Consider the 8 point defects in crystals that contain magnesium in the table below, whose outward shift of the neighbours, gap between filled and empty levels, maximum shift of a host atom and defect formation energy have been obtained from PBE calculations run in VASP.

```
crystal     crystal structure                                             defect  mean outward shift of neighbours (Å)  gap between filled and empty levels (eV)  max. shift of a host atom (Å)  defect formation energy (eV)
MgH2                     Pbcn                       Mg vacancy, cell of 23 atoms                                   0.3                                      3.02                          2.636                           1.9
Mg2SiSnN4                 I-4                Si-on-Sn antisite, cell of 32 atoms                                  -0.3                                      2.15                          0.283                          -2.8
Mg2Zn2CdO5                R3m  Cd-on-Mg antisite (site 2 of 2), cell of 30 atoms                                   0.2                                      0.65                          0.199                           3.4
MgSn2Se2S               P-3m1                       Mg vacancy, cell of 23 atoms                                   0.2                                      0.18                          0.286                           2.2
MgCr2O4              I4_1/amd                       Mg vacancy, cell of 27 atoms                                   0.1                                      0.00                          0.101                           5.1
Mg5CdO6                  C2/m         Mg vacancy (site 2 of 3), cell of 35 atoms                                   0.2                                      0.00                          0.245                           7.5
MgCd2O3                 P-3m1                       Mg vacancy, cell of 23 atoms                                   0.2                                      0.00                          0.188                           7.2
Mg3Zn2CdO6               P3m1         Mg vacancy (site 2 of 3), cell of 35 atoms                                   0.3                                      0.00                          0.365                           8.3
```

Among the crystals, 5 contain oxygen. Their mean gap between filled and empty levels is 0.13 eV, against 1.78 eV for the others. Broadly speaking, the crystals with a larger gap between filled and empty levels are those with a lower defect formation energy, though the link is a tendency rather than a rule. One exception is the Mg vacancy in MgH2 compared with the Si-on-Sn antisite in Mg2SiSnN4. Its gap between filled and empty levels of 3.02 eV exceeds the 2.15 eV of the Si-on-Sn antisite in Mg2SiSnN4, while its defect formation energy of 1.9 eV is higher than the -2.8 eV of the Si-on-Sn antisite in Mg2SiSnN4.

All defects considered here are neutral, and their energies are given for atoms exchanged with the pure elements.